### Computed values of band gaps for crystals of space group I-4m2 that contain tellurium

The table below lists the band gaps of 14 crystals of space group I-4m2 that contain tellurium, calculated with LDA in GPAW. The geometries were not relaxed in these calculations but taken from an earlier relaxation with PBEsol. Unlike the other columns, the mean atomic mass is not obtained from the calculations but from the composition.

| crystal | mean atomic mass (u) | band gap (eV) |
|---|---|---|
| KLiCdTe2 | 82.73 | 1.2 |
| KLiZnTe2 | 73.32 | 1.4 |
| Mg3Te2S | 60.03 | 1.9 |
| Cd3Te2Se | 111.90 | 0.3 |
| Ga2GeTe4 | 103.21 | 0.0 |
| KLiMgTe2 | 65.11 | 1.9 |
| GeSb2Te4 | 118.08 | 0.0 |
| Zn3Te2S | 80.57 | 0.9 |
| Mg3Te2Se | 67.85 | 2.0 |
| Zn2Cd3TeS4 | 72.38 | 0.2 |
| Hg3Te2Se | 155.99 | 0.0 |
| LaAlTe3 | 109.74 | 0.0 |
| Cd3Te2S | 104.08 | 0.4 |
| Zn3Te2Se | 88.39 | 0.9 |

The band gap decreases monotonically in the series Zn3Te2Se 0.9 eV, Cd3Te2Se 0.3 eV, Hg3Te2Se 0.0 eV, in which one element descends through its group. On the whole, the band gap is smaller where the mean atomic mass is higher, though the tendency is not strict. The tendency does not hold for Zn3Te2Se and Zn2Cd3TeS4. Although the mean atomic mass of Zn3Te2Se is higher (88.39 u, compared with 72.38 u), its band gap of 0.9 eV is larger than the 0.2 eV of Zn2Cd3TeS4. For KLiZnTe2 and Zn2Cd3TeS4 the mean atomic mass is 73.32 u and 72.38 u, nearly equal, whereas the band gap is clearly different, 1.4 eV and 0.2 eV. Taking the 3 crystals that contain magnesium as a group gives a mean band gap of 1.9 eV, compared with 0.5 eV for the rest of the table.